### Density of states near the Fermi level, density and volume per atom for a set of crystals of space group Imm2

This table lists the density of states near the Fermi level, density and volume per atom of 10 crystals of space group Imm2, which I calculated with PBE in SIESTA. Unlike the other columns, the mean atomic mass needs no calculation beyond the formula.

```
crystal,DOS within 0.2 eV of the Fermi level (states/eV per atom),density (g/cm³),volume per atom (Å³),mean atomic mass (u)
Ti3SiO4,0.4,4.578,10.686,29.5
Zr3SiO4,0.4,5.824,13.036,45.7
Hf2Ti3SiCN3,0.4,7.441,13.003,58.3
TiNbWN3,0.5,9.864,10.287,61.1
HfSi2SnC2,0.2,6.857,15.233,62.9
Zr3Hf2SiCN3,0.3,8.648,13.687,71.3
Hf2Nb3SiCN3,0.5,9.399,12.682,71.8
Hf3SiO4,0.5,10.142,12.843,78.4
Al2In3Sb3N2,0.1,5.437,24.179,79.2
NiPtMo,0.7,13.847,13.980,116.6
```

Crystals with a higher density mostly have a higher density of states near the Fermi level as well. Against this tendency, the density of states near the Fermi level of HfSi2SnC2 (0.2 states/eV per atom) is lower than that of Ti3SiO4 (0.4 states/eV per atom), although HfSi2SnC2 has a higher density (6.857 g/cm³ against 4.578 g/cm³). I see the same kind of exception for Zr3Hf2SiCN3 and Zr3SiO4. With 8.648 g/cm³, Zr3Hf2SiCN3 has a higher density than Zr3SiO4 with 5.824 g/cm³, but its density of states near the Fermi level of 0.3 states/eV per atom is lower than the 0.4 states/eV per atom of Zr3SiO4. I should point out that these calculations say nothing about whether every crystal listed can actually be made. Some are known only on paper.